## Computed mean nearest-neighbour distance and surface energy of selected films that contain gallium

Table contents: mean nearest-neighbour distance and surface energy of 14 films that contain gallium, from CHGNet 0.3.0 calculations performed with the chgnet package.

```
crystal,crystal structure,film,mean nearest-neighbour distance (Å),surface energy (J/m²)
GaAl3N4(100),Pmn2_1,4.7 Å,1.8428,1.54
GaCuO2(11-20),R-3m,7.4 Å,1.8796,0.61
Ga2O3(100),C2/m,11.9 Å,1.8822,0.26
NbGaO4(001),C2/m,6.3 Å,1.9108,0.38
AlGaIn2N4(11-20),P3m1,5.1 Å,1.9355,0.82
Ga2PN(11-20),P3m1,5.3 Å,2.0379,0.27
AlGaS3(001),C2/m,13.8 Å,2.2862,0.42
GaMo4S8(001),F-43m,14.7 Å,2.3341,0.25
GaCuSe2(110),I-42d,10.0 Å,2.3920,0.23
AlGa4As4P(010),Cm,7.9 Å,2.4018,0.30
GaAuTeS(11-20),R3m,8.5 Å,2.4032,-0.13
AlGaSbP(11-20),P3m1,8.2 Å,2.4250,0.28
GaInSbAs(11-20),R3m,8.6 Å,2.5709,0.17
LiGaTe2(110),I-42d,6.8 Å,2.5997,0.18
```

LiGaTe2(110) has the largest mean nearest-neighbour distance in the table (2.5997 Å), and GaAl3N4(100) has the smallest mean nearest-neighbour distance (1.8428 Å). Crystals with a higher surface energy tend to have a smaller mean nearest-neighbour distance. AlGaS3(001) deviates from this trend: its surface energy (0.42 J/m²) exceeds that of Ga2O3(100) (0.26 J/m²), yet its mean nearest-neighbour distance (2.2862 Å) is larger than that of Ga2O3(100) (1.8822 Å). A second exception is AlGaSbP(11-20) against GaMo4S8(001): the surface energy of AlGaSbP(11-20) is higher (0.28 J/m² against 0.25 J/m²), yet its mean nearest-neighbour distance is larger (2.4250 Å against 2.3341 Å).